Calculated mean nearest-neighbour distance, density and formation energy of crystals that contain molybdenum

We calculate the mean nearest-neighbour distance, density and formation energy of 10 crystals that contain molybdenum with rev-vdW-DF2, using VASP 6.6.1, and collect the results in the table below.

```
crystal	structure	mean nearest-neighbour distance (Å)	density (g/cm³)	formation energy (eV/atom)
Mo3Ge2Sn2C3	P3m1	2.2367	6.7	0.476
Mo2TeSe	P3m1	2.6144	8.5	0.116
ReW2MoTe8	Pmm2	2.7178	9.1	-0.045
Mo2Sn2Te5Se3	P3m1	2.8024	6.9	-0.143
MoSn2Se4S2	P-3m1	2.6176	5.7	-0.361
Mo3SnS8	P-6m2	2.4579	4.9	-0.751
CrMoN3F3	Cm	1.7735	3.5	-1.039
MoO3	P2_1/m	1.7698	4.7	-2.082
ZrMo2O8	P-3m1	1.7935	3.8	-2.526
HfAg2MoF12	Cmmm	1.9722	4.9	-2.574
```

Mo3Ge2Sn2C3 shows the highest formation energy in the table, at 0.476 eV/atom, while HfAg2MoF12 has the lowest, at −2.574 eV/atom. The table shows a tendency for formation energy and density to rise together.

Compare CrMoN3F3 with HfAg2MoF12: CrMoN3F3 has the higher formation energy, −1.039 eV/atom against −2.574 eV/atom, while its density of 3.5 g/cm³ is lower than the 4.9 g/cm³ of HfAg2MoF12. The 3 crystals that contain tellurium have a mean formation energy of −0.024 eV/atom, the others one of −1.265 eV/atom.